**Table of mean nearest-neighbour distance and density: crystals that contain tantalum**

Listed here are the mean nearest-neighbour distance and density of 10 crystals that contain tantalum, as obtained from LDA calculations run in Quantum ESPRESSO. Unlike the other columns, the mean atomic mass is taken from the formula, not from the calculations.

```
crystal           mean nearest-neighbour distance (Å)  density (g/cm³)  mean atomic mass (u)
Ta2O5 (Pmmn)                                   1.9109             7.86                  63.1
TiTaPN (I-4m2)                                 2.1267             8.98                  68.4
Ta2NbN3 (Ima2)                                 2.0618            12.46                  82.8
TaSiGe (P4/nmm)                                2.5848            10.03                  93.9
TaN (P-62m)                                    2.0587            14.82                  97.5
TaCrWC (P3m1)                                  2.2510            14.19                 107.2
TaAs2 (C2/m)                                   2.5787            10.54                 110.3
TaMo (CsCl type)                               2.7478            14.39                 138.4
TaSb2 (C2/m)                                   2.8182            10.84                 141.5
TaW (CsCl type)                                2.7574            18.77                 182.4
```

As a rule, the mean nearest-neighbour distance is larger where the mean atomic mass is higher, though the rule is not strict. One exception is TaN. Its mean atomic mass is higher than that of TiTaPN (97.5 u against 68.4 u), and still its mean nearest-neighbour distance, at 2.0587 Å, is smaller than that of TiTaPN, at 2.1267 Å. Of the crystals in the table, TaSb2 has the largest mean nearest-neighbour distance (2.8182 Å) and Ta2O5 the smallest (1.9109 Å).